## A look at crystals that contain gold through their effective electron mass and mean nearest-neighbour distance

What follows is a table of 6 crystals that contain gold. For each, the effective electron mass and mean nearest-neighbour distance come from calculations with PBEsol, carried out in GPAW 26.7.0.

| crystal | electron mass (mₑ) | mean nearest-neighbour distance (Å) |
|---|---|---|
| K4AgAuSb2 (C2/m) | 0.32 | 3.09 |
| Li2AuCl3 (Cmcm) | 0.59 | 2.44 |
| AuSi2N3 (Cmc2_1) | 1.27 | 1.82 |
| AuBiS2 (P-6m2) | 0.40 | 2.41 |
| K4AgAuP2 (Cm) | 0.29 | 2.85 |
| BaAu2O4 (I4_1/a) | 2.43 | 2.13 |

The mean nearest-neighbour distance ranges from 1.82 Å for AuSi2N3 up to 3.09 Å for K4AgAuSb2. There is a general tendency in the table for a larger mean nearest-neighbour distance to go along with a smaller effective electron mass. Compare K4AgAuSb2 and K4AgAuP2: the mean nearest-neighbour distance is larger for K4AgAuSb2 (3.09 Å, against 2.85 Å), while the effective electron mass is larger (0.32 mₑ, against 0.29 mₑ).